## Table of surface energy and minimum direct gap for films with (100) faces that contain tellurium

The table below lists the surface energy and minimum direct gap of 8 films with (100) faces that contain tellurium, calculated with PBEsol in CP2K.

\begin{tabular}{lrrrr}
\hline
crystal & crystal structure & film & surface energy (J/m²) & minimum direct gap (eV) \\
\hline
Pb2TeSe(100) & C2/m & 7.2 Å & 0.459 & 0.206 \\
SnPbTeS(100) & Pmmn & 8.7 Å & 0.341 & 0.427 \\
Sc2GeTe4(100) & I-4m2 & 8.7 Å & 0.359 & 0.609 \\
Pb4TeSe2S(100) & C2/m & 21.3 Å & 0.505 & 0.631 \\
InTlTe2(100) & I4/mcm & 12.6 Å & 0.205 & 0.682 \\
Pb5TeSe2S2(100) & I4mm & 8.6 Å & 0.322 & 0.869 \\
Y2TeO2(100) & I4/mmm & 3.9 Å & 0.961 & 1.272 \\
NaLiGa2Te4(100) & I-4 & 6.8 Å & 0.314 & 1.303 \\
\hline
\end{tabular}

The minimum direct gap ranges from 0.206 eV for Pb2TeSe(100) to 1.303 eV for NaLiGa2Te4(100). The surface energy does not follow the minimum direct gap in any clear way in this set. The 4 crystals that contain lead have a mean minimum direct gap of 0.533 eV, the others one of 0.967 eV.